The table below lists the band gap, electron affinity and ionisation energy of 7 films with (100) faces, all calculated with PBEsol in Quantum ESPRESSO 7.5. It should be borne in mind that the atomic positions and cell shapes come from a prior relaxation with PBE.

```
crystal,crystal structure,film,band gap (eV),electron affinity (eV),ionisation energy (eV)
CdSO4(100),Pmn2_1,13.2 Å,2.66,4.952,7.61
CO2(100),P4_12_12,8.2 Å,5.00,4.330,9.33
SiO2(100),rutile,12.7 Å,4.53,4.007,8.54
Nb2O5(100),C2/m,6.5 Å,2.08,3.837,5.91
ZrO2(100),Pca2_1,5.3 Å,3.72,3.603,7.32
SiGe(100),C2/m,"11.9 Å, H-capped",0.83,3.572,4.41
HfO2(100),P4_2/nmc,19.7 Å,3.85,1.940,5.79
```

The ionisation energy and the band gap broadly rise together: the crystals with a higher ionisation energy are, for the most part, those with a larger band gap. Compare CdSO4(100) with HfO2(100). The ionisation energy of CdSO4(100) is higher (7.61 eV against 5.79 eV), while its band gap is smaller (2.66 eV against 3.85 eV).